## A table of band gap, density and mean nearest-neighbour distance for crystals of space group Pm

Each row of the table is one of 7 crystals of space group Pm, and the columns give the band gap, density and mean nearest-neighbour distance. These numbers were not measured but calculated, with r2SCAN in VASP 6.6.1.

```
crystal      band gap (eV)  density (g/cm³)  mean nearest-neighbour distance (Å)
ZrTiSnPb3O9            3.0              8.3                                 2.07
Y2ScIn5N8              1.3              7.2                                 2.31
TaNbO5                 2.2              6.1                                 1.93
Ni8Si7Ge               0.0              6.4                                 2.27
KNaH4N2                2.4              1.6                                 1.40
GaInSbAs               0.0              5.5                                 2.59
Pd4Si3Ge               0.0              8.0                                 2.45
```

It is instructive to compare Y2ScIn5N8 with Ni8Si7Ge. Their mean nearest-neighbour distance is almost the same (2.31 Å and 2.27 Å), yet the band gap is 1.3 eV for Y2ScIn5N8 and 0.0 eV for Ni8Si7Ge. Comparing any two crystals in the table, the one with the larger mean nearest-neighbour distance will usually have the smaller band gap. This is a general pattern rather than a rule without exceptions. One exception is given by ZrTiSnPb3O9 and TaNbO5, with values of mean nearest-neighbour distance of 2.07 Å and 1.93 Å and values of band gap of 3.0 eV and 2.2 eV. Here the crystal with the larger mean nearest-neighbour distance, ZrTiSnPb3O9, has the larger band gap.